Computed maximum shift of a host atom, maximum gap near the Fermi level, outward shift of the neighbours and defect formation energy of point defects in crystals that contain tantalum

For 6 point defects in crystals that contain tantalum, the table gives the maximum shift of a host atom, maximum gap near the Fermi level, outward shift of the neighbours and defect formation energy that Quantum ESPRESSO yields at the PBEsol level.

\begin{tabular}{lrrrrrr}
\hline
crystal & crystal structure & defect & max. shift of a host atom (Å) & max. gap near the Fermi level (eV) & mean outward shift of neighbours (Å) & defect formation energy (eV) \\
\hline
Li2TaPO6 & R3 & P vacancy, cell of 39 atoms & 1.19 & 3.75 & 0.13 & 15.532 \\
LaYTa2O8 & C2 & Y-on-Ta antisite (site 1 of 2), cell of 24 atoms & 0.31 & 4.00 & 0.26 & 4.031 \\
ScTaPb2O6 & Amm2 & O vacancy (next to 1 Pb, 1 Sc and 1 Ta), cell of 29 atoms & 0.24 & 1.20 & -0.03 & 5.186 \\
LiTaO3 & R3c & Ta-on-Li antisite, cell of 40 atoms & 0.18 & 2.70 & 0.01 & 3.790 \\
K2TaNbO6 & Fm-3m & Nb vacancy, cell of 39 atoms & 0.12 & 1.30 & 0.09 & 17.581 \\
K3Ta2NbO9 & P4/mmm & K vacancy (site 2 of 2), cell of 29 atoms & 0.04 & 1.52 & 0.02 & 4.489 \\
\hline
\end{tabular}

A larger maximum gap near the Fermi level tends to go with a larger outward shift of the neighbours in this set. The Ta-on-Li antisite in LiTaO3 and the Nb vacancy in K2TaNbO6 run against this tendency: the Ta-on-Li antisite in LiTaO3 has the larger maximum gap near the Fermi level of the two (2.70 eV against 1.30 eV), yet its outward shift of the neighbours, 0.01 Å, is smaller than that of the Nb vacancy in K2TaNbO6, 0.09 Å. The maximum gap near the Fermi level reaches its maximum for the Y-on-Ta antisite in LaYTa2O8 (4.00 eV) and its minimum for the O vacancy in ScTaPb2O6 (1.20 eV).

All defects here carry no charge. Their energies assume that atoms are exchanged with the pure elements.